### Calculated mean nearest-neighbour distance and density of states near the Fermi level of crystals that contain silicon

This table covers 11 crystals that contain silicon. For each, it gives the mean nearest-neighbour distance and density of states near the Fermi level, calculated with PBE in the unnamed plane-wave code.

```
crystal,structure,mean nearest-neighbour distance (Å),DOS within 0.2 eV of the Fermi level (states/eV per atom)
BaSiGe,R3m,2.850,0.25
LaCdNiSi,Cmmm,2.594,0.72
Si2Pb,P3m1,2.530,0.10
LiSiGe,R3m,2.524,0.29
Ru4SiGe,P-6m2,2.507,1.29
Si2GeSn,R3m,2.474,0.06
FeSiGe,Ima2,2.455,0.44
CoSi2,P6/mmm,2.435,1.00
FeSi,rock salt,2.357,1.46
Ni4Si3Ge,Pm,2.303,0.30
Si2Ge3Sn2C,Cm,2.293,0.18
```

In this table, density of states near the Fermi level and mean nearest-neighbour distance show no clear relation. For density of states near the Fermi level, FeSi stands at the top with 1.46 states/eV per atom. Si2GeSn stands at the bottom with 0.06 states/eV per atom.